## Defect formation energy and maximum shift of a host atom for a set of point defects in crystals that contain oxygen

This entry collects calculated values of the defect formation energy and maximum shift of a host atom for 13 point defects in crystals that contain oxygen. All calculations were carried out in MACE at the MACE-MPA-0 level.

| crystal | crystal structure | defect | defect formation energy (eV) | max. shift of a host atom (Å) |
|---|---|---|---|---|
| LiNbO3 | R3c | Li interstitial, cell of 41 atoms | -2.1 | 0.425 |
| HfSn3O8 | P2/m | Li interstitial, cell of 25 atoms | -1.4 | 0.211 |
| InGaZnO4 | R3m | Li interstitial, cell of 29 atoms | -0.4 | 0.112 |
| Ba2YCu3O8 | P4/mmm | O vacancy (site 3 of 3), cell of 27 atoms | -0.1 | 0.187 |
| LaGdO3 | P3m1 | Li interstitial, +1% biaxial strain in the (0001) plane, cell of 31 atoms | 0.1 | 0.363 |
| CsYO2 | P6_3/mmc | O interstitial, cell of 33 atoms | 0.4 | 0.954 |
| YClO | P4/nmm | H interstitial, cell of 25 atoms | 1.2 | 0.401 |
| BaSrNb2O6 | P4/mmm | H interstitial, cell of 31 atoms | 1.2 | 0.625 |
| Y2O3 | Ia-3 | Y vacancy (site 1 of 2), cell of 39 atoms | 2.9 | 0.361 |
| Ba2ZrTiO6 | P4mm | Cu interstitial, cell of 31 atoms | 4.0 | 0.501 |
| Sr4SnO6 | R-3c | Sr vacancy (6-fold site), cell of 43 atoms | 5.2 | 0.249 |
| Zr3HfO8 | Amm2 | O vacancy (site 3 of 6), cell of 23 atoms | 5.7 | 0.152 |
| MgZnGe2O6 | R3 | Mg vacancy, cell of 39 atoms | 7.6 | 0.249 |

No consistent relation between the defect formation energy and the maximum shift of a host atom can be seen in these data. With 0.954 Å, the O interstitial in CsYO2 shows the largest maximum shift of a host atom of the set, while the Li interstitial in InGaZnO4, with 0.112 Å, shows the smallest.

These are neutral defects. Their energies are referenced to atoms exchanged with the pure elements.